## Computed maximum shift of a host atom, outward shift of the neighbours and defect formation energy for aluminium vacancies

All entries are calculated values: the maximum shift of a host atom, outward shift of the neighbours and defect formation energy of 9 aluminium vacancies, computed with SevenNet-l3i5 using SevenNet.

| crystal | crystal structure | defect | max. shift of a host atom (Å) | mean outward shift of neighbours (Å) | defect formation energy (eV) |
|---|---|---|---|---|---|
| AlB2AsP2 | Cm | Al vacancy, +3% biaxial strain in the (10-10) plane, cell of 23 atoms | 0.372 | -0.200 | 0.03 |
| TaNbAl6 | P4/mmm | Al vacancy (next to 8 Al and 4 Ta), cell of 31 atoms | 0.029 | -0.017 | 1.87 |
| Al3Ga4As7 | Cm | Al vacancy (site 1 of 3), cell of 41 atoms | 0.254 | -0.230 | 2.41 |
| Al4Ga3AsP6 | R3m | Al vacancy (site 4 of 4), cell of 41 atoms | 0.267 | -0.195 | 3.84 |
| Al3In3AsP5 | P3m1 | Al vacancy (site 2 of 3), cell of 35 atoms | 0.360 | -0.112 | 3.97 |
| GaAl3N4 | Pm-3m | Al vacancy, cell of 31 atoms | 0.132 | 0.131 | 6.42 |
| Al2GaN3 | Cm | Al vacancy (site 4 of 4), cell of 35 atoms | 0.329 | 0.227 | 9.55 |
| LaYAl2O6 | R32 | Al vacancy, cell of 39 atoms | 0.606 | 0.142 | 11.11 |
| Al3GaO6 | Cm | Al vacancy (site 2 of 3), cell of 29 atoms | 0.380 | 0.206 | 11.94 |

With 0.227 Å, the Al vacancy in Al2GaN3 has the largest outward shift of the neighbours of all entries, whereas the outward shift of the neighbours of the Al vacancy in Al3Ga4As7, -0.230 Å, is the smallest. A higher defect formation energy is, for most entries, accompanied by a larger outward shift of the neighbours.

Compared with the Al vacancy in TaNbAl6, the Al vacancy in Al4Ga3AsP6 combines a higher defect formation energy (3.84 eV versus 1.87 eV) with a smaller outward shift of the neighbours (-0.195 Å versus -0.017 Å), contrary to the tendency stated above. Among the entries, 4 crystals contain arsenic. Their mean outward shift of the neighbours is -0.184 Å, against 0.138 Å for the rest of the table.